Below are the elastic constant C33, maximum zone-centre phonon frequency without LO shift and longitudinal speed of sound for 13 crystals of space group P3m1. I obtained every value from PET-OMat-S calculations run in UPET 0.3.1.

```
crystal	C33 (GPa)	max. phonon at Γ, no LO shift (cm⁻¹)	longitudinal speed of sound (km/s)
Ga2InSbAs2	99	233.4	3.918
TiInAs2	51	270.9	3.635
Zr2TaSiC2	305	623.6	6.476
Li18Ga5Si3	81	433.1	5.028
Zn8Te3Se4S	100	298.0	3.989
Mg3Hg3SeS5	84	354.4	3.861
HfSi3Ge2C2	197	708.1	5.599
Al3Ga3SbAs5	125	357.0	5.016
Zr2TiMoN4	559	542.0	7.736
AlIn5As3P3	109	345.4	4.495
Zn6TeSe4S	104	298.5	4.232
Al4GaBN6	422	1103.2	8.907
YGaN2	172	601.0	5.674
```

I find the highest maximum zone-centre phonon frequency without LO shift for Al4GaBN6, at 1103.2 cm⁻¹, and the lowest maximum zone-centre phonon frequency without LO shift for Ga2InSbAs2, at 233.4 cm⁻¹. As far as I can see, the maximum zone-centre phonon frequency without LO shift tends to follow the longitudinal speed of sound: where the longitudinal speed of sound is higher, the maximum zone-centre phonon frequency without LO shift is usually higher too.

The trend does not hold for Zr2TiMoN4 and HfSi3Ge2C2. Although the longitudinal speed of sound of Zr2TiMoN4 is higher (7.736 km/s compared with 5.599 km/s), its maximum zone-centre phonon frequency without LO shift of 542.0 cm⁻¹ is lower than the 708.1 cm⁻¹ of HfSi3Ge2C2. Among the crystals that contain nitrogen, 3 in all, the maximum zone-centre phonon frequency without LO shift averages 748.7 cm⁻¹, against 392.2 cm⁻¹ for the others.